# Calculated substitution energy, maximum gap near the Fermi level and distance to the site's neighbours for cadmium-doped crystals

This table records the substitution energy, maximum gap near the Fermi level and distance to the site's neighbours obtained for 10 cadmium-doped crystals. All values were calculated with PBEsol in VASP.

```
crystal,crystal structure,defect,substitution energy (eV),max. gap near the Fermi level (eV),mean distance to neighbours (Å)
Ga5InP6,Pmm2,"Cd-doped, cell of 24 atoms",1.5,0.95,2.492
Zn6SeS5,P3m1,"Cd-doped, cell of 36 atoms",0.4,1.53,2.521
Al2GaInSb4,Cm,"Cd-doped, cell of 32 atoms",0.5,0.38,2.759
MgZnO2,Cm,"Cd-doped, cell of 24 atoms",3.5,1.36,2.168
MgZn3O4,P3m1,"Cd-doped, cell of 32 atoms",3.6,0.91,2.154
AlInP2,P-4m2,"Cd-doped, cell of 32 atoms",1.7,1.52,2.528
ScInN2,P4/mmm,"Cd-doped, cell of 32 atoms",1.5,0.30,2.339
Al7GaN8,Cmmm,"Cd-doped, cell of 32 atoms",6.6,2.53,2.208
Zn4GeSnO8,F-43m,"Cd-doped, cell of 28 atoms",1.1,0.75,2.248
Al2InAsP2,Imm2,"Cd-doped, cell of 30 atoms",0.8,0.92,2.573
```

The calculated substitution energy was highest for Cd-doped Al7GaN8 (6.6 eV) and lowest for Cd-doped Zn6SeS5 (0.4 eV). Distance to the site's neighbours and substitution energy tended to move in opposite directions: where the distance to the site's neighbours was larger, the substitution energy was mostly lower. Cd-doped AlInP2 and Cd-doped Zn4GeSnO8 did not follow this tendency. Cd-doped AlInP2 had the larger distance to the site's neighbours of the two (2.528 Å against 2.248 Å), but its substitution energy of 1.7 eV was higher than the 1.1 eV of Cd-doped Zn4GeSnO8. Cd-doped Al2InAsP2 and Cd-doped Zn6SeS5 formed a further exception: Cd-doped Al2InAsP2 had the larger distance to the site's neighbours of the two (2.573 Å against 2.521 Å), yet its substitution energy of 0.8 eV was higher than the 0.4 eV of Cd-doped Zn6SeS5. Of the entries, 5 contain indium. Their mean substitution energy was 1.2 eV, compared with 3.0 eV for the others.

The defects were neutral, and their energies were for atoms exchanged with the pure elements.